## Mean nearest-neighbour distance, density, density of states near the Fermi level and formation energy for crystals of space group R3m

For 12 crystals of space group R3m I ran LDA calculations in VASP 6.6.1. The table shows the resulting mean nearest-neighbour distance, density, density of states near the Fermi level and formation energy. Calculations of this kind don't tell you whether all of these crystals can actually be made, and some of them exist only on paper.

<table>
<tr><th>crystal</th><th>mean nearest-neighbour distance (Å)</th><th>density (g/cm³)</th><th>DOS within 0.2 eV of the Fermi level (states/eV per atom)</th><th>formation energy (eV/atom)</th></tr>
<tr><td>Al4GeC2</td><td>2.106</td><td>3.44</td><td>0.27</td><td>0.135</td></tr>
<tr><td>MgSiSb2</td><td>2.596</td><td>4.11</td><td>0.35</td><td>0.109</td></tr>
<tr><td>AlBSbAs</td><td>2.220</td><td>5.18</td><td>0.34</td><td>0.257</td></tr>
<tr><td>BeGeSb2</td><td>2.471</td><td>5.51</td><td>0.13</td><td>0.108</td></tr>
<tr><td>In4Sb2AsN</td><td>2.492</td><td>6.08</td><td>0.22</td><td>0.109</td></tr>
<tr><td>ZrTiGe</td><td>2.529</td><td>6.11</td><td>0.49</td><td>−0.270</td></tr>
<tr><td>Ga3In2Bi2As3</td><td>2.576</td><td>6.52</td><td>0.17</td><td>−0.041</td></tr>
<tr><td>ScNbCo2Sn2</td><td>2.534</td><td>7.84</td><td>1.14</td><td>−0.432</td></tr>
<tr><td>Hf2Ti2C3N</td><td>2.177</td><td>9.74</td><td>0.19</td><td>−1.274</td></tr>
<tr><td>Zr2Hf2C3N</td><td>2.270</td><td>10.13</td><td>0.16</td><td>−1.321</td></tr>
<tr><td>Ta2Nb2SiC3</td><td>2.244</td><td>10.32</td><td>0.52</td><td>−0.572</td></tr>
<tr><td>Au3Pt4</td><td>2.776</td><td>20.88</td><td>0.94</td><td>0.023</td></tr>
</table>

Crystals with a higher formation energy mostly have a lower density, though not in every case. I'd point to Au3Pt4 and ScNbCo2Sn2 as one exception. The formation energy is 0.023 eV/atom for Au3Pt4 and −0.432 eV/atom for ScNbCo2Sn2, while the density is 20.88 g/cm³ for Au3Pt4 and 7.84 g/cm³ for ScNbCo2Sn2, so the density of Au3Pt4 is higher despite its higher formation energy.